Below are 14 crystals that contain aluminium with their volume per atom and density. The values come from calculations with PBE, run in CP2K 2026.2. The mean atomic mass comes from the chemical formula, not from the calculations.

| crystal | structure | volume per atom (Å³) | density (g/cm³) | mean atomic mass (u) |
|---|---|---|---|---|
| Cs2AlCuI6 | P4/mmm | 39.87 | 4.655 | 111.77 |
| AlGa2Sb2As | Imm2 | 27.90 | 4.809 | 80.81 |
| Al4Sb2AsP | P-42m | 26.08 | 3.640 | 57.17 |
| MgHf4Al6Au | C2/m | 17.85 | 8.507 | 91.43 |
| ScAl3 | Cu3Au type | 17.29 | 3.023 | 31.48 |
| Al6Cu2Ru | I4/mmm | 16.60 | 4.336 | 43.34 |
| Al4SnC2 | R3m | 15.81 | 3.762 | 35.81 |
| Al3Ga3As2N4 | Amm2 | 15.36 | 4.468 | 41.33 |
| NbAl2Co | I-4m2 | 14.51 | 5.889 | 51.45 |
| Y2AlGa2InN6 | P1 | 14.20 | 5.292 | 45.26 |
| ScZnAlO4 | R3m | 11.13 | 4.289 | 28.76 |
| ScAl2FeO6 | P-3m1 | 10.34 | 4.027 | 25.08 |
| ScAlO3 | I4/mcm | 9.58 | 4.158 | 23.99 |
| AlBN2 | Cm | 8.82 | 3.096 | 16.45 |

The volume per atom is largest for Cs2AlCuI6 (39.87 Å³) and smallest for AlBN2 (8.82 Å³). A larger volume per atom goes with a higher mean atomic mass in most cases here. ScAl3 and NbAl2Co go against this. The volume per atom of ScAl3 is larger, 17.29 Å³ against 14.51 Å³. Yet its mean atomic mass is lower, 31.48 u against 51.45 u.